### Calculated density and volume per atom of crystals that contain lead

This table holds the density and volume per atom of 8 crystals that contain lead. All values were computed in the unnamed code at the LDA level. Compared with measurement, LDA usually underestimates volumes slightly and so overestimates densities slightly.

| crystal | structure | density (g/cm³) | volume per atom (Å³) |
|---|---|---|---|
| PbTiO3 | cubic perovskite | 8.6 | 11.72 |
| CdPbSeS | I-4m2 | 7.7 | 23.33 |
| Ge2Pb2Te3Se2S | Cm | 7.3 | 25.84 |
| Ge3Pb | P3m1 | 6.7 | 26.21 |
| Mg3Pb5Te6Se2 | Cm | 6.6 | 31.88 |
| Si2Ge2Sn3Pb | Fmm2 | 5.8 | 27.49 |
| Cs2CdPbBr6 | Pmm2 | 5.1 | 34.88 |
| CsPbBr3 | cubic perovskite | 5.0 | 38.63 |

Of the crystals in the table, PbTiO3 has the highest density, 8.6 g/cm³, and CsPbBr3 the lowest, 5.0 g/cm³. On the whole, the density falls as the volume per atom rises: where the volume per atom is larger, the density tends to be lower. One case against the tendency: Mg3Pb5Te6Se2 has a volume per atom of 31.88 Å³ and Si2Ge2Sn3Pb one of 27.49 Å³, but the density of Mg3Pb5Te6Se2 (6.6 g/cm³) is higher than that of Si2Ge2Sn3Pb (5.8 g/cm³). Mean atomic mass: 127.03 u for Mg3Pb5Te6Se2, 95.59 u for Si2Ge2Sn3Pb. This explains why Mg3Pb5Te6Se2 is the denser of the two although its volume per atom is larger. Density is the ratio of these two quantities, and here the mass wins.